The formation energy, mean nearest-neighbour distance and band gap shown for these 14 crystals that contain magnesium are calculated values, obtained with PBEsol in VASP.

| crystal | structure | formation energy (eV/atom) | mean nearest-neighbour distance (Å) | band gap (eV) |
|---|---|---|---|---|
| MgBe3Se4 | P-43m | −0.8318 | 2.2923 | 2.59 |
| Mg5Zn2O7 | Immm | −2.4172 | 2.1062 | 2.49 |
| Mg2Sn3O8 | C2/m | −2.0316 | 2.0433 | 2.33 |
| Mg3ZnSe4 | P3m1 | −1.0674 | 2.5184 | 1.87 |
| Mg2GeSn2O8 | C2/m | −2.0097 | 1.9459 | 1.71 |
| Mg3ZnTe4 | Cmmm | −0.6338 | 2.8238 | 0.21 |
| CaMg2 | P6/mmm | −0.0470 | 3.1971 | 0.00 |
| NaMg14V | P-6m2 | 0.1181 | 3.0778 | 0.00 |
| MgGaP2C2 | Pmm2 | 0.2337 | 1.9154 | 0.00 |
| MgCdSn2O4 | P3m1 | −1.3341 | 2.1448 | 0.00 |
| Li2Mg2CO | R3m | −0.6326 | 2.1496 | 0.00 |
| MgGa2C2 | P-6m2 | 0.7994 | 2.0199 | 0.00 |
| MgSiAs2 | R-3m | −0.1634 | 2.5983 | 0.00 |
| Mg2AuSn | F-43m | −0.1634 | 2.9804 | 0.00 |

Set against each other, the formation energies and mean nearest-neighbour distances of these crystals scatter without a clear pattern.